The numbers below are calculated, not measured: minimum optical phonon frequency and density for 10 crystals that contain indium, obtained with optB88-vdW in SIESTA.

\begin{tabular}{lrrr}
\hline
crystal & structure & min. optical phonon at Γ (cm⁻¹) & density (g/cm³) \\
\hline
NaInBr4 & P3m1 & 29 & 4.35 \\
GaInAs2 & P3m1 & 43 & 5.15 \\
ScInN2 & R-3m & 131 & 6.31 \\
ScInN2 & P4/mmm & 143 & 6.28 \\
InCuCl4 & C2/m & 11 & 3.75 \\
GaInN2 & R-3m & 95 & 7.57 \\
GaInS2 & P-6m2 & 28 & 4.19 \\
In2AsP & P-4m2 & 46 & 4.90 \\
InN & wurtzite & 82 & 6.56 \\
InBN2 & R3m & 141 & 5.83 \\
\hline
\end{tabular}

Minimum optical phonon frequency and density broadly move in the same direction in this set: a higher minimum optical phonon frequency tends to come with a higher density. ScInN2 (P4/mmm) and GaInN2 go against the trend. The minimum optical phonon frequency is higher for ScInN2 (P4/mmm) (143 cm⁻¹ versus 95 cm⁻¹), but the density of ScInN2 (P4/mmm) (6.28 g/cm³) is lower than that of GaInN2 (7.57 g/cm³). We see the same kind of exception with InBN2 and InN. Although the minimum optical phonon frequency of InBN2 is higher (141 cm⁻¹ against 82 cm⁻¹), its density is lower: 5.83 g/cm³ for InBN2 versus 6.56 g/cm³ for InN. Of all the entries, InCuCl4 has the lowest density (3.75 g/cm³), while GaInN2 has the highest (7.57 g/cm³). The 5 crystals that contain nitrogen have a mean density of 6.51 g/cm³, and the rest have a mean of 4.47 g/cm³.